## Exercise: comparing Fermi velocity and net spin moment per atom across crystals of three elements

The values in the table are not measured but calculated: Fermi velocity and net spin moment per atom for 17 crystals of three elements, obtained with PBE in VASP 6.6.1. The mean atomic mass in the table is simply derived from the formula of each crystal.

```
crystal,mean Fermi velocity (×10⁵ m/s),net moment per atom (μB),mean atomic mass (u)
EuSiN2 (P3m1),1.26,1.73,52.0
Fe2NiPt (I4/mmm),4.35,1.64,91.4
FeCo2Ni (P4mm),3.33,1.63,58.1
FeCoPd2 (Cmmm),2.93,1.40,81.9
ErAuSn (half-Heusler),1.07,0.89,161.0
VMnAs2 (P-3m1),2.59,0.86,63.9
CrCuSe2 (R-3m),4.07,0.76,68.4
MnFe2Si (Heusler),1.28,0.75,48.7
TaCoRe (P3m1),3.22,0.71,142.0
CoNi2Ru (C2/m),2.45,0.68,69.3
CoNiCu2 (Cmmm),2.36,0.51,61.2
CoAg2Sb (Heusler),1.68,0.35,99.1
AlCoAg2 (Heusler),2.75,0.34,75.4
CdNiS2 (R3m),3.08,0.30,58.8
NiAgPt2 (P4/mmm),3.57,0.26,139.2
TiTaCo (P3m1),1.99,0.22,95.9
Fe2SO (R-3m),1.42,0.00,39.9
```

Of the crystals in the table, Fe2NiPt has the highest Fermi velocity, 4.35 ×10⁵ m/s, and ErAuSn the lowest, 1.07 ×10⁵ m/s. Comparing the mean atomic mass and the Fermi velocity column, we find no clear trend between them. A mean Fermi velocity of 3.19 ×10⁵ m/s is found for the 6 crystals that contain nickel, and one of 2.21 ×10⁵ m/s for the rest.